# Table of change in volume per atom and substitution energy for boron-doped crystals that contain germanium

The following table contains the change in volume per atom and substitution energy of 9 boron-doped crystals that contain germanium. These values were obtained by calculation with r2SCAN, run in VASP 6.6.1.

```
crystal,crystal structure,defect,change in volume (%),substitution energy (eV)
Si2GeC,P3m1,"B-doped, cell of 32 atoms",0.483,-1.0
MnGeO3,R-3,"B-doped, cell of 40 atoms",-1.917,0.0
SiGe5N8,R-3m,"B-doped, cell of 28 atoms",-3.286,2.2
GeC,zinc blende,"B-doped, cell of 32 atoms",1.102,1.0
Ge2SiN4,R3m,"B-doped, cell of 28 atoms",-1.897,4.0
GeC7,P-43m,"B-doped, cell of 64 atoms",-2.386,-4.4
Ge,diamond,"B-doped, cell of 32 atoms",-3.067,0.9
Si3Ge3N8,Imm2,"B-doped, cell of 28 atoms",-1.150,1.3
Si3Ge,P-6m2,"B-doped, cell of 32 atoms",-2.817,0.9
```

No crystal in the table exceeded B-doped GeC in change in volume per atom (1.102 %), and none fell below B-doped SiGe5N8 (-3.286 %). Within this table, the substitution energy showed no consistent dependence on the change in volume per atom.

All defects were treated as neutral, and their energies referred to atoms exchanged with the pure elements.